# Basal-plane product of resistivity and mean free path, basal-plane Drude plasma energy, volume per atom and density of states near the Fermi level of crystals that contain carbon

Below you find the basal-plane product of resistivity and mean free path, basal-plane Drude plasma energy, volume per atom and density of states near the Fermi level of 18 crystals that contain carbon. None of these values were measured. They were calculated with r2SCAN in the unnamed plane-wave code.

| crystal | structure | basal-plane product of resistivity and mean free path (×10⁻¹⁶ Ω m²) | basal-plane Drude plasma energy (eV) | volume per atom (Å³) | DOS within 0.2 eV of the Fermi level (states/eV per atom) |
|---|---|---|---|---|---|
| HfTiAsC | P3m1 | 10.223 | 4.05 | 14.73 | 0.68 |
| TiMoC | I4_1md | 13.351 | 3.14 | 12.90 | 0.62 |
| ZrHfC2 | R-3m | 29.931 | 3.43 | 12.78 | 0.13 |
| Zr2CN | P4/mmm | 11.930 | 6.04 | 12.56 | 0.24 |
| WGeC2 | R3m | 13.890 | 4.07 | 12.51 | 0.33 |
| ZrHfCN | R3m | 10.365 | 6.79 | 12.32 | 0.23 |
| WMoC | I4_1md | 11.875 | 4.86 | 12.30 | 0.37 |
| Ti3C2 | P-3m1 | 11.837 | 3.49 | 12.07 | 0.67 |
| Zr2TaC2N | P-3m1 | 10.386 | 6.13 | 12.03 | 0.26 |
| AlWCN | P3m1 | 22.685 | 3.04 | 11.82 | 0.23 |
| ZrTaCN | R3m | 8.042 | 7.33 | 11.66 | 0.29 |
| Zr2VC3 | P-3m1 | 15.410 | 3.70 | 11.62 | 0.38 |
| HfTiC2 | R-3m | 26.151 | 3.70 | 11.33 | 0.13 |
| TaNb2C3 | P-3m1 | 8.058 | 7.19 | 11.21 | 0.33 |
| TaVC2 | R-3m | 8.579 | 5.65 | 10.08 | 0.40 |
| Ti2CO | R-3m | 6.816 | 6.60 | 9.99 | 0.41 |
| TiWCN | P4/mmm | 6.038 | 8.13 | 9.99 | 0.45 |
| VWCN | R3m | 6.931 | 6.12 | 9.77 | 0.42 |

There is a tendency in the table. Crystals with a larger basal-plane product of resistivity and mean free path generally show a lower basal-plane Drude plasma energy. It holds for most crystals, but not necessarily for all. Here is one exception. The basal-plane product of resistivity and mean free path of Zr2CN is 11.930 ×10⁻¹⁶ Ω m², and that of HfTiAsC is 10.223 ×10⁻¹⁶ Ω m². So Zr2CN has the larger basal-plane product of resistivity and mean free path. But the basal-plane Drude plasma energy of Zr2CN is higher: 6.04 eV, compared with 4.05 eV for HfTiAsC. The basal-plane Drude plasma energy is highest for TiWCN. Its value is 8.13 eV. The basal-plane Drude plasma energy is lowest for AlWCN. Its value is 3.04 eV.